For 10 crystals that contain vanadium, the formation energy, density and mean nearest-neighbour distance were calculated with PET-OMat-S using UPET 0.3.1. The results are collected in the following table. The mean atomic mass listed in the table is not a result of the calculations but follows directly from the chemical formula.

\begin{tabular}{lrrrrr}
\hline
crystal & structure & formation energy (eV/atom) & mean atomic mass (u) & density (g/cm³) & mean nearest-neighbour distance (Å) \\
\hline
TaVC2 & Imm2 & -0.2120 & 63.98 & 10.143 & 2.1631 \\
TaVSiC & R3m & -0.4120 & 68.00 & 8.754 & 2.2218 \\
Nb3V3Fe2 & R3m & -0.0144 & 67.90 & 7.852 & 2.5960 \\
VGaSb & P3\_112 & -0.0021 & 80.81 & 7.787 & 2.7403 \\
HfVSi2 & Pmmm & -0.3108 & 71.40 & 7.718 & 2.6264 \\
Nb3V2N5 & Amm2 & -1.1165 & 45.06 & 7.369 & 2.1568 \\
V3GeN & Cmcm & -0.7552 & 47.89 & 6.638 & 2.1112 \\
VN & NiAs type & -1.0993 & 32.47 & 6.178 & 2.0724 \\
TiV3Co4Si4 & Pm & -0.6495 & 45.73 & 6.177 & 2.3452 \\
TiV3SnC3 & P3m1 & 0.4711 & 44.43 & 5.241 & 2.0581 \\
\hline
\end{tabular}

The largest mean nearest-neighbour distance in the table belongs to VGaSb (2.7403 Å), the smallest to TiV3SnC3 (2.0581 Å). In general, the mean nearest-neighbour distance is larger where the mean atomic mass is higher, with some exceptions. Not every pair follows the trend, however. TaVC2 has a higher mean atomic mass than TiV3Co4Si4, with 63.98 u compared with 45.73 u, but its mean nearest-neighbour distance of 2.1631 Å is smaller than the 2.3452 Å of TiV3Co4Si4.